# Calculated minimum direct gaps for crystals of three elements

For 11 crystals of three elements, the minimum direct gaps were calculated with LDA in Quantum ESPRESSO. The results are listed in the table below. Before these calculations, the structures had been relaxed with a different method, PBE+D3(BJ). Unlike the calculated properties, the mean atomic mass requires nothing beyond the formula.

```
crystal          minimum direct gap (eV)  mean atomic mass (u)
InB5N6 (P-62m)                     3.168                    21
AlClO (Pmmn)                       5.705                    26
MgCdCl4 (P2/m)                     3.487                    46
WMoO4 (Cm)                         1.330                    57
ZrBrN (R-3m)                       1.974                    62
ZrHf2S6 (C2/m)                     0.835                    71
Mo4TeSe7 (Pm)                      0.928                    89
HfBrN (Pmmn)                       2.079                    91
HfSnSe4 (P-3m1)                    0.828                   102
Hf3Se5S (P3m1)                     1.152                   107
W2TeSe3 (P3m1)                     1.170                   122
```

The minimum direct gap is largest for AlClO (5.705 eV) and smallest for HfSnSe4 (0.828 eV). As a rule, a larger minimum direct gap goes with a lower mean atomic mass, though not in every case. W2TeSe3 and ZrHf2S6 run against this tendency. Although the minimum direct gap of W2TeSe3 is larger, 1.170 eV as against 0.835 eV, its mean atomic mass (122 u) is higher than that of ZrHf2S6 (71 u). The tendency is also broken by HfBrN and WMoO4. Although the minimum direct gap of HfBrN is larger, at 2.079 eV against 1.330 eV, its mean atomic mass of 91 u is higher than the 57 u of WMoO4. Among the 4 crystals that contain selenium, the minimum direct gap averages 1.019 eV, and among the others it averages 2.654 eV.